Computed density, bulk modulus and volume per atom across crystals that contain aluminium

This table gathers calculated values of density, bulk modulus and volume per atom for 7 crystals that contain aluminium. The calculations used SevenNet-l3i5 and were run in SevenNet.

| crystal | structure | density (g/cm³) | bulk modulus (GPa) | volume per atom (Å³) |
|---|---|---|---|---|
| AlGa4InN6 | P3m1 | 5.7 | 163 | 12.23 |
| AlGaInN3 | P3m1 | 5.5 | 155 | 12.75 |
| TiAl4W | Amm2 | 6.1 | 129 | 15.37 |
| ScZrHf3AlN2 | P3m1 | 9.0 | 127 | 16.68 |
| ZrAlIr4 | F-43m | 14.7 | 268 | 16.71 |
| ZrAl3 | Cu3Au type | 4.1 | 102 | 17.32 |
| Al2TeSeS | Cc | 3.4 | 25 | 28.34 |

As a general tendency, the bulk modulus is higher in crystals whose density is higher. The trend does not hold for ScZrHf3AlN2 and AlGa4InN6. Although ScZrHf3AlN2 has the higher density (9.0 g/cm³ versus 5.7 g/cm³), its bulk modulus of 127 GPa is lower than the 163 GPa of AlGa4InN6. Among these crystals, ZrAlIr4 has the highest bulk modulus (268 GPa) and Al2TeSeS the lowest (25 GPa).